### Results of a calculation of electron affinity, band gap and ionisation energy for films that contain phosphorus

We calculated the electron affinity, band gap and ionisation energy of 11 films that contain phosphorus with vdW-DF-cx as implemented in SIESTA 5.4.2, and the table that follows reports the values obtained. As a preliminary step, the crystal structures had been relaxed with PBEsol, and these structures were then used unchanged.

| crystal | crystal structure | film | electron affinity (eV) | band gap (eV) | ionisation energy (eV) |
|---|---|---|---|---|---|
| TaPO5(100) | P4/nmm | 9.7 Å | 4.999 | 2.47 | 7.468 |
| Ga2PN(11-20) | R3m | 3.5 Å | 3.120 | 2.45 | 5.570 |
| Ga3AsPN(010) | Cm | 3.7 Å | 3.462 | 2.06 | 5.526 |
| AlGa4P5(11-20) | R3m | 3.8 Å | 3.623 | 1.89 | 5.514 |
| Al2AsP(11-20) | R3m | 15.8 Å | 4.326 | 1.04 | 5.365 |
| Al3As2P(11-20) | P3m1 | 5.9 Å | 5.027 | 0.27 | 5.297 |
| In5SbP4(11-20) | R3m | 4.2 Å | 3.450 | 1.69 | 5.142 |
| BPC2(110) | P222_1 | 11.4 Å | 4.697 | 0.39 | 5.088 |
| B2PN(11-20) | R3m | 7.2 Å | 4.894 | 0.17 | 5.060 |
| Mg2Be4P3N(010) | Cm | 5.3 Å | 4.147 | 0.66 | 4.812 |
| Mg3P2(11-20) | P-3m1 | 10.3 Å | 3.323 | 0.92 | 4.247 |

The ionisation energy and the band gap broadly rise together: crystals whose ionisation energy is higher usually also have a larger band gap. One pair that departs from this trend is Al3As2P(11-20) and Mg3P2(11-20). Although the ionisation energy of Al3As2P(11-20) is higher (5.297 eV compared with 4.247 eV), its band gap of 0.27 eV is smaller than the 0.92 eV found for Mg3P2(11-20). The ionisation energy spans a range from 4.247 eV for Mg3P2(11-20) up to 7.468 eV for TaPO5(100). With ionisation energy values of 5.142 eV and 5.088 eV, In5SbP4(11-20) and BPC2(110) are nearly equal in this respect, while their band gap values, 1.69 eV and 0.39 eV, are clearly apart.